The table below lists maximum zone-centre phonon frequency without LO shift, density and mean nearest-neighbour distance for 16 crystals that contain lead, calculated with MACE-MPA-0+D3(BJ) in MACE.

```
crystal	max. phonon at Γ, no LO shift (cm⁻¹)	density (g/cm³)	mean nearest-neighbour distance (Å)
MgHfTiPbO6 (F-43m)	874	7.254	2.13
ZrAl2PbO6 (P4/mmm)	850	7.223	1.99
MgZrHfPbO6 (I-4)	805	7.645	2.15
Ti2SnPb3O9 (Cmmm)	791	8.487	2.10
TiSnPb2O6 (Fm-3m)	772	8.633	2.15
Sr2ZrPbO6 (P4/mmm)	746	6.326	2.26
Sr2ZrPbO6 (Amm2)	708	6.258	2.18
ScPb2BiO6 (P4/mmm)	653	8.678	2.22
KYPb2O6 (I-42m)	611	7.247	2.26
TiPbBi2O6 (R3)	574	8.440	2.11
ZnPb3O4 (I4mm)	502	8.357	2.15
GePbAsP (R3m)	362	5.550	2.46
TiPbSO2 (P4/mmm)	359	6.968	2.23
Zn5PbS6 (P3m1)	342	4.715	2.37
SiPbBr6 (C2)	324	4.304	2.50
Hg2PbI6 (R3m)	133	6.796	3.10
```

The table shows a tendency for density to be lower where mean nearest-neighbour distance is larger. The tendency does not hold for ScPb2BiO6 and ZrAl2PbO6. With mean nearest-neighbour distance values of 2.22 Å and 1.99 Å, the density of ScPb2BiO6 is higher: 8.678 g/cm³ against 7.223 g/cm³. A similar mean nearest-neighbour distance does not mean a similar density: Sr2ZrPbO6 (Amm2) and ZnPb3O4 have 2.18 Å and 2.15 Å, but 6.258 g/cm³ and 8.357 g/cm³. The 12 crystals that contain oxygen have a mean density of 7.626 g/cm³. The others average 5.341 g/cm³.